The table lists the volume per atom, longitudinal speed of sound and lattice parameter c of 6 crystals of space group Pmc2_1 that contain nitrogen, calculated with PET-OMAD-S in UPET.

| crystal | volume per atom (Å³) | longitudinal speed of sound (km/s) | c (Å) |
|---|---|---|---|
| AlTlPN | 18.0 | 4.80 | 5.8927 |
| Zn3MoN4 | 12.3 | 5.61 | 5.3578 |
| ScInN2 | 14.8 | 6.05 | 5.4943 |
| SiGeSn2N4 | 13.2 | 6.10 | 4.9954 |
| GaInN2 | 13.3 | 6.12 | 5.4586 |
| InAlN2 | 12.8 | 6.90 | 5.3823 |

The lattice parameter c ranges from 4.9954 Å for SiGeSn2N4 to 5.8927 Å for AlTlPN. On the whole, the lattice parameter c and the volume per atom rise together: where the lattice parameter c is larger, the volume per atom is mostly larger too. Compare Zn3MoN4 with SiGeSn2N4: the lattice parameter c is larger for Zn3MoN4 (5.3578 Å) than for SiGeSn2N4 (4.9954 Å), while the volume per atom of Zn3MoN4 (12.3 Å³) is smaller than that of SiGeSn2N4 (13.2 Å³). This is an exception to the tendency.